### Numerical results for crystals of space group P6_3mc: elastic constant C11 and shear modulus

Listed below are 6 crystals of space group P6_3mc with their elastic constant C11 and shear modulus, calculated in UPET 0.3.1 at the PET-OMAD-S level. The mean atomic mass requires no calculation. It is fixed by the formula.

| crystal | mean atomic mass (u) | C11 (GPa) | shear modulus (GPa) |
|---|---|---|---|
| MgHgPtSi | 112 | 195 | 42.7 |
| LaCdGe | 108 | 133 | 37.0 |
| NaCdP | 55 | 95 | 18.7 |
| CdS | 72 | 84 | 16.4 |
| NaSnAs | 72 | 59 | 15.9 |
| KSnP | 63 | 56 | 17.4 |

The elastic constant C11 is highest for MgHgPtSi, at 195 GPa, and lowest for KSnP, at 56 GPa. The shear modulus and the elastic constant C11 tend to rise together: where the shear modulus is higher, the elastic constant C11 is mostly higher as well. KSnP and CdS depart from this tendency. The shear modulus of KSnP is higher (17.4 GPa against 16.4 GPa), but its elastic constant C11 is lower (56 GPa against 84 GPa).